# Crystals that contain beryllium, Young's modulus and maximum zone-centre phonon frequency without LO shift from calculation

Listed are 14 crystals that contain beryllium with their Young's modulus and maximum zone-centre phonon frequency without LO shift, as calculated with PET-MAD-S 1.6 in UPET.

| crystal | Young's modulus (GPa) | max. phonon at Γ, no LO shift (cm⁻¹) |
|---|---|---|
| Zn3BeCd4Te8 (Pm) | 46 | 416.0 |
| BeCd2HgTe4 (Pm) | 45 | 420.9 |
| BePbAs2 (R3m) | 86 | 425.2 |
| MgBeCd2Te4 (P3m1) | 39 | 461.6 |
| HfBeAg2S4 (I-42m) | 38 | 488.1 |
| Mg3Be2Se4S (I-4m2) | 70 | 528.0 |
| BeHgS2 (P-4m2) | 86 | 544.8 |
| La2Be3Sb4 (P-6m2) | 55 | 556.6 |
| BeAg2PbS4 (I-42m) | 51 | 569.2 |
| Zn3Be2SeS4 (I-4m2) | 111 | 596.7 |
| Zn2BeS3 (P3m1) | 106 | 606.7 |
| Zn2Be2SeS3 (P3m1) | 110 | 623.6 |
| Be5TeS4 (I-4m2) | 138 | 633.8 |
| BeInN (Cmce) | 108 | 1065.2 |

- A higher maximum zone-centre phonon frequency without LO shift tends to go with a higher Young's modulus.
- Although the maximum zone-centre phonon frequency without LO shift of BeAg2PbS4 is higher than that of BePbAs2 (569.2 cm⁻¹ against 425.2 cm⁻¹), its Young's modulus is lower (51 GPa against 86 GPa).
- The 3 crystals that contain cadmium have a mean maximum zone-centre phonon frequency without LO shift of 432.8 cm⁻¹, the others one of 603.4 cm⁻¹.